Crystals that contain potassium: calculated volume per atom and minimum direct gap

We calculated the volume per atom and minimum direct gap of 12 crystals that contain potassium with WC in SIESTA 5.4.2, and the table collects the results.

\begin{tabular}{lrr}
\hline
crystal & volume per atom (Å³) & minimum direct gap (eV) \\
\hline
K4CdBi2 (R-3m) & 45.58 & 0.5 \\
K3SbBr6 (Fm-3m) & 38.34 & 2.8 \\
K4NaCl5 (R-3m) & 29.02 & 5.1 \\
Rb2K3Cl5 (C2/m) & 26.78 & 5.3 \\
K2LiLuCl6 (R-3m) & 26.42 & 5.0 \\
K2Sn2O3 (I2\_13) & 20.34 & 1.1 \\
K2CuAuO4 (Amm2) & 18.66 & 0.9 \\
K4LiF5 (R-3m) & 16.62 & 6.2 \\
KCu3O2 (R-3m) & 16.23 & 1.5 \\
KLiO (half-Heusler) & 16.07 & 2.7 \\
K3TaO8 (I-42m) & 14.76 & 3.2 \\
KScO2 (R-3m) & 13.48 & 4.1 \\
\hline
\end{tabular}

No clear link between minimum direct gap and volume per atom can be seen in these values. Of all entries, K4CdBi2 has the largest volume per atom (45.58 Å³) and KScO2 has the smallest (13.48 Å³).